### Calculated effective hole mass and minimum direct gap of crystals that contain phosphorus

The values below are calculated with r2SCAN+D3(BJ) in GPAW and cover the effective hole mass and minimum direct gap of 8 crystals that contain phosphorus. The calculations start from structures relaxed with PBE.

| crystal | structure | hole mass (mₑ) | minimum direct gap (eV) |
|---|---|---|---|
| Ga2AsP | P3m1 | 0.189 | 1.093 |
| AlP | wurtzite | 0.457 | 2.855 |
| GaP | wurtzite | 0.269 | 1.690 |
| InP | wurtzite | 0.182 | 0.923 |
| GaBP2 | R3m | 0.261 | 1.437 |
| Ga6As5P | Cm | 0.117 | 0.887 |
| Al3AsP2 | Pmn2_1 | 0.411 | 1.655 |
| GaInP2 | P3m1 | 0.236 | 0.998 |

The effective hole mass and the minimum direct gap follow a common tendency, with a larger effective hole mass generally going with a larger minimum direct gap. The tendency does not hold for Al3AsP2 and GaP. With an effective hole mass of 0.411 mₑ, Al3AsP2 exceeds GaP (0.269 mₑ) in this respect, but its minimum direct gap of 1.655 eV is smaller than that of GaP, which is 1.690 eV.